The table covers 6 point defects in crystals that contain sulfur. Their defect formation energy and density of states near the Fermi level were not measured but calculated, using PBE as implemented in GPAW.

```
crystal	crystal structure	defect	defect formation energy (eV)	DOS within 0.4 eV of the Fermi level (states/eV per atom)
CuS2	Pa-3	Cu vacancy, cell of 23 atoms	0.610	0.501
Hf2CS	R-3m	Hf-on-S antisite, cell of 28 atoms	8.116	0.390
Ge2TeSe2S	–	S-on-Ge antisite (next to 2 S and 4 Se), sheet, cell of 36 atoms	1.708	0.343
NbSF2	P4/mmm	Nb vacancy, cell of 31 atoms	0.778	0.272
TaNbPdS6	–	S vacancy (site 5 of 6), sheet, cell of 26 atoms	1.414	0.264
Cd2SeS	R-3m	Cd interstitial, cell of 29 atoms	1.228	0.110
```

The defect formation energy was highest for the Hf-on-S antisite in Hf2CS and lowest for the Cu vacancy in CuS2, with values of 8.116 eV and 0.610 eV. No clear connection between the defect formation energy and the density of states near the Fermi level appeared in these data.

The energies listed are for neutral defects, taking the pure elements as the source and sink of exchanged atoms.